**Point defects in crystals that contain silicon compared by change in volume per atom and distance to the site's neighbours**

Calculations with PET-MAD-S 1.6 in UPET 0.3.1 provided the change in volume per atom and distance to the site's neighbours of 16 point defects in crystals that contain silicon, which are summarized in the table below.

| crystal | crystal structure | defect | change in volume (%) | mean distance to neighbours (Å) |
|---|---|---|---|---|
| SiO2 | Ibam | 8.33% Se | 13.389 | 2.22 |
| Si3Ge2SnC2 | Pm | 25% P | 7.023 | 2.38 |
| SiC | Imm2 | As-doped, cell of 30 atoms | 5.028 | 2.29 |
| Ti4Ni4Si3Ge | Pm | 25% Sc | 3.161 | 2.77 |
| CaSi2 | R-3m | 12.5% Sb, −1.2% biaxial strain in the (0001) plane | 1.899 | 2.58 |
| SnSiO4 | Cmmm | 12.5% Ga | 1.752 | 1.98 |
| Si3Ge | Cm | Ga-doped, cell of 24 atoms | 0.717 | 2.39 |
| LaPt3Si | P4mm | Ga-doped, cell of 30 atoms | 0.450 | 2.46 |
| TiSi | Pnma | 25% Nb | 0.440 | 2.64 |
| SnGeSiC | P3m1 | 11.1% B, −3% biaxial strain in the (0001) plane | 0.434 | 1.97 |
| Ir2Si3 | P-3m1 | Al-doped, cell of 30 atoms | -0.112 | 2.54 |
| SiGe15 | Pm | 6.67% P | -0.234 | 2.44 |
| LaPt2SiGe | P4/nmm | 12.5% Ir | -0.754 | 2.53 |
| Si2GeC | P3m1 | 11.1% P | -0.875 | 2.25 |
| AgIrSi2 | Pmn2_1 | 12.5% Co | -1.021 | 2.62 |
| Si3Ge5 | R3m | B-doped, cell of 32 atoms | -2.643 | 2.16 |

Of all entries, SnGeSiC with 11.1% B shows the smallest distance to the site's neighbours, 1.97 Å, and Ti4Ni4Si3Ge with 25% Sc the largest, 2.77 Å. The change in volume per atom does not follow the distance to the site's neighbours in any evident way for this set of crystals. Averaged over the 3 crystals that contain tin, the distance to the site's neighbours is 2.11 Å. For the remaining crystals the average is 2.45 Å. Although SiO2 with 8.33% Se and Si2GeC with 11.1% P are very close in distance to the site's neighbours, at 2.22 Å and 2.25 Å, their values of the change in volume per atom, 13.389 % and -0.875 %, are clearly apart.